### Calculated effective electron mass and minimum direct gap of crystals that contain rubidium

Calculations with PBE, carried out in CP2K, gave the effective electron mass and minimum direct gap of 10 crystals that contain rubidium shown in the table. The geometries used here were taken from earlier relaxations with PBEsol. Unlike the other columns, the mean atomic mass was derived from the chemical formula rather than from the calculations.

| crystal | electron mass (mₑ) | minimum direct gap (eV) | mean atomic mass (u) |
|---|---|---|---|
| CsRbNiF6 (F-43m) | 3.911 | 1.91 | 43 |
| Rb2HgO2 (I4/mmm) | 0.768 | 2.20 | 81 |
| RbLiTaNbO6 (R3m) | 0.729 | 2.40 | 46 |
| RbLiF2 (C2/c) | 0.540 | 6.55 | 33 |
| Rb4ZrSe4 (P-43m) | 0.448 | 2.69 | 83 |
| Cs3RbI2Br2 (R-3m) | 0.364 | 3.98 | 112 |
| Rb6BrCl5 (Cmmm) | 0.354 | 4.59 | 64 |
| RbYCdAs2 (Cmc2_1) | 0.344 | 0.88 | 87 |
| CsRbPb2I6 (P4/mmm) | 0.148 | 1.17 | 139 |
| Rb3Ge3I6Br2Cl (Cm) | 0.076 | 0.38 | 95 |

The mean atomic mass tended to be lower where the effective electron mass was larger, with some exceptions. An exception was Rb2HgO2, whose effective electron mass of 0.768 mₑ exceeded the 0.540 mₑ of RbLiF2, while its mean atomic mass of 81 u was higher than the 33 u of RbLiF2. A mean effective electron mass of 1.474 mₑ was found for the 3 crystals that contain caesium, against 0.466 mₑ for the others.

These results do not indicate whether every crystal can be made. Some of the structures exist only as theoretical proposals.